Band gaps of crystals that contain tin

VASP calculations with HSE03 give the band gaps of the 9 crystals that contain tin listed here. The calculations use structures previously relaxed with PBE. Unlike the other columns, the mean atomic mass is fixed by the formula alone.

```
crystal      structure  mean atomic mass (u)  band gap (eV)
SnTe         rock salt                 123.2            0.3
ZrSnPb2O6         Amm2                  72.0            3.1
La3Sn2N3O4        Immm                  63.3            2.0
Sn3N4           P6_3/m                  58.9            1.0
SnF2          P4_12_12                  52.2            4.0
TiSn3O8            R-3                  44.3            3.0
SiGe2Sn3O12         P2                  40.1            3.8
TiSnO4            Pnc2                  38.4            4.2
CdSi2SnO7           C2                  36.3            4.0
```

Among these crystals, TiSnO4 shows the largest band gap and SnTe the smallest, with 4.2 eV and 0.3 eV. Where the mean atomic mass is higher, the band gap is usually smaller. The trend does not hold for ZrSnPb2O6 and Sn3N4: with a higher mean atomic mass (72.0 u against 58.9 u), ZrSnPb2O6 has a larger band gap (3.1 eV against 1.0 eV).